Crystals of 5 elements: mean nearest-neighbour distance, band gap and density

The table lists mean nearest-neighbour distance, band gap and density for 10 crystals of 5 elements, calculated with PBE in VASP.

| crystal | structure | mean nearest-neighbour distance (Å) | band gap (eV) | density (g/cm³) |
|---|---|---|---|---|
| Li2Cu4BiAsO8 | P4mm | 1.9696 | 0.00 | 5.6 |
| InTlCu2Se2S2 | C2 | 2.4178 | 0.00 | 5.7 |
| GaIn5Sb2As3P | Cm | 2.6274 | 0.00 | 5.2 |
| Zn4Cd4TeSeS6 | Fmm2 | 2.4583 | 0.81 | 4.7 |
| BaNaHfBiO6 | P4/nmm | 2.2410 | 1.23 | 7.3 |
| KNaTaNbO6 | Pmm2 | 2.0983 | 1.88 | 5.5 |
| KLaMgMoO6 | F-43m | 2.1122 | 1.95 | 5.2 |
| LuAlGaInO6 | Cm | 1.9408 | 2.24 | 6.8 |
| NaLaHfSnO6 | F-43m | 2.2124 | 2.89 | 6.7 |
| Li2ZnSiGeO6 | P2 | 1.7566 | 3.43 | 3.0 |

In this table, the band gap and the density are not related in any clear way.